## Calculated minimum optical phonon frequency and density for a set of crystals that contain tin

The table below gives the minimum optical phonon frequency and density of 12 crystals that contain tin, all calculated with rVV10 in the unnamed plane-wave code.

| crystal | structure | min. optical phonon at Γ (cm⁻¹) | density (g/cm³) |
|---|---|---|---|
| SnS2 | P6_3/mmc | −104.65 | 4.37 |
| MgSnS2 | P4/nmm | −83.95 | 3.21 |
| SnSe | Cmcm | −55.17 | 5.82 |
| SnPbBr4 | P4/nmm | −40.87 | 5.72 |
| Ge7SnSe7S | Pm | 17.55 | 4.99 |
| SnSO4 | Pnma | 21.28 | 4.29 |
| GeSnSe4 | P-3m1 | 25.02 | 5.58 |
| TiSnSeS3 | P3m1 | 25.02 | 4.17 |
| GeSnSe2 | Pmn2_1 | 25.11 | 5.38 |
| Ge7SnTe8 | Cm | 25.67 | 5.71 |
| Sn2S3 | Pnma | 29.85 | 4.52 |
| SnS2 | Ibam | 53.07 | 3.47 |

The minimum optical phonon frequency does not follow the density in any clear way in this set. The density ranges from 3.21 g/cm³ for MgSnS2 to 5.82 g/cm³ for SnSe.

In the phonon table, negative frequencies stand for imaginary ones. Where one appears, the structure is not stable in this form.